The table below lists the maximum gap near the Fermi level and change in volume per atom of 6 point defects in crystals that contain phosphorus. I calculate all values with PBE+D3(BJ) in the unnamed plane-wave code.

\begin{tabular}{lrrrr}
\hline
crystal & crystal structure & defect & max. gap near the Fermi level (eV) & change in volume (\%) \\
\hline
Al2PBrCl2 & P2/m & Zr-doped, cell of 24 atoms & 1.255 & 1.36 \\
AgBiP2Se6 & R-3 & Te-doped, cell of 40 atoms & 1.042 & 0.85 \\
AsPO4 & Pnma & Ge-doped, cell of 48 atoms & 4.382 & 1.56 \\
ZrPCl & P3m1 & S-doped, +2.4\% biaxial strain in the (0001) plane, cell of 27 atoms & 1.469 & -1.45 \\
SnSbPS6 & R3 & Ga-doped, cell of 36 atoms & 0.683 & -2.11 \\
AlB2PN2 & Cm & 5\% O & 0.520 & -1.76 \\
\hline
\end{tabular}

Ge-doped AsPO4 has the largest maximum gap near the Fermi level in the table, 4.382 eV, and AlB2PN2 with 5% O the smallest, 0.520 eV. I see a tendency for the change in volume per atom to be larger in crystals whose maximum gap near the Fermi level is larger. S-doped ZrPCl and Zr-doped Al2PBrCl2 go against this: S-doped ZrPCl has the larger maximum gap near the Fermi level (1.469 eV against 1.255 eV), yet its change in volume per atom is smaller, −1.45 % against 1.36 %.